Using VASP 6.6.1 and r2SCAN+D3(BJ), the density and lattice parameter a were calculated for 12 crystals of the CdI2 type, as listed in the table below.

```
crystal  density (g/cm³)  a (Å)
PtP2               9.785   3.34
PdTe2              8.227   4.05
HfTe2              7.818   3.97
RuSe2              7.444   3.55
NiSe2              6.732   3.54
VTe2               6.617   3.70
BiS2               6.408   4.00
PbI2               5.943   4.58
SiTe2              5.647   3.78
GeSe2              5.587   3.59
SrGe2              5.160   4.11
TiS2               3.261   3.40
```

PbI2 has the largest lattice parameter a in the table, at 4.58 Å, and PtP2 the smallest, at 3.34 Å. No clear link between the lattice parameter a and the density shows up in these results. Splitting the table helps here: 3 crystals contain selenium, with a mean lattice parameter a of 3.56 Å, against 3.88 Å for the others.